Computed Poisson's ratio and shear modulus of selected crystals of space group Fm-3m

We computed the Poisson's ratio and shear modulus of 9 crystals of space group Fm-3m with PET-OMat-S in UPET 0.3.1. The values are listed below.

| crystal | Poisson's ratio | shear modulus (GPa) |
|---|---|---|
| Co7Ni | 0.26 | 97 |
| Pd7W | 0.33 | 74 |
| BaSrRu2O6 | 0.31 | 67 |
| TiMo3 | 0.38 | 57 |
| CuPt7 | 0.38 | 55 |
| Rb2CuPbBr6 | 0.36 | 8 |
| Cs2CuPbBr6 | 0.36 | 7 |
| K2CuPbBr6 | 0.40 | 6 |
| Ti3Mo | 0.49 | 2 |

In most cases, a higher shear modulus goes together with a lower Poisson's ratio. A comparison of TiMo3 with Rb2CuPbBr6 runs against this tendency: TiMo3 has a higher shear modulus (57 GPa against 8 GPa), and yet its Poisson's ratio, 0.38, is higher than the 0.36 of Rb2CuPbBr6.